## Crystals of space group P4/mmm and their calculated elastic constant C33 and Poisson's ratio

Below are the elastic constant C33 and Poisson's ratio of 7 crystals of space group P4/mmm. They were calculated with r2SCAN+rVV10. The program was VASP.

```
crystal  C33 (GPa)  Poisson's ratio
BaPbBi2       67.7           0.3146
HgPbTe2       92.4           0.3363
HgCdTe2       96.7           0.3229
MgSnTe2      121.8           0.2456
MgSnSe2      139.6           0.2582
BaGaO2F      216.2           0.2476
BaScO2F      259.6           0.2445
```

In most cases, the crystal with the higher Poisson's ratio has the lower elastic constant C33. HgPbTe2 and BaPbBi2 form an exception. HgPbTe2 has the higher Poisson's ratio of the two, with 0.3363 against 0.3146. Its elastic constant C33, however, is higher, with 92.4 GPa against 67.7 GPa.

No crystal in the table has an elastic constant C33 above that of BaScO2F, which is 259.6 GPa. None has an elastic constant C33 below that of BaPbBi2, which is 67.7 GPa. The 3 crystals that contain barium have a mean elastic constant C33 of 181.2 GPa. The remaining crystals have a mean of 112.6 GPa.